# Computed elastic constant C44, elastic constant C11 and mean nearest-neighbour distance for crystals of space group R-3m

For 12 crystals of space group R-3m, the elastic constant C44, elastic constant C11 and mean nearest-neighbour distance were calculated with MACE-MPA-0 in MACE 0.3.16. The results are given in the following table.

```
crystal,C44 (GPa),C11 (GPa),mean nearest-neighbour distance (Å)
AlMo,37.8,213.4,2.77
CsRbH2,10.6,25.9,3.06
Sc5Al2N7,136.5,424.8,2.18
NbSn3S8,17.6,75.5,2.55
Sc2AsS,77.2,162.3,2.67
In4C3,19.4,121.7,2.24
Hg2SeS,17.8,83.9,2.84
AgAsS2,15.1,116.7,2.65
CaZrSb2,43.2,90.8,3.00
Pb2SeS,33.2,74.7,3.04
Al3Cu4,37.8,161.4,2.59
IrRuSi4,7.0,214.8,2.45
```

- In general, crystals with a higher elastic constant C11 have a smaller mean nearest-neighbour distance, although the relation is not strict.
- The tendency is not followed by AlMo and NbSn3S8. Here AlMo has the higher elastic constant C11, 213.4 GPa compared with 75.5 GPa, while its mean nearest-neighbour distance of 2.77 Å is larger than the value of 2.55 Å for NbSn3S8.
- A further exception concerns Sc2AsS and In4C3: Sc2AsS has the higher elastic constant C11 (162.3 GPa against 121.7 GPa), yet its mean nearest-neighbour distance (2.67 Å) is larger than that of In4C3 (2.24 Å).
- The highest elastic constant C11 in the table belongs to Sc5Al2N7 (424.8 GPa). The lowest belongs to CsRbH2 (25.9 GPa).
- Averaged over the 3 crystals that contain aluminium, the elastic constant C11 is 266.5 GPa. For the others, the average is 107.4 GPa.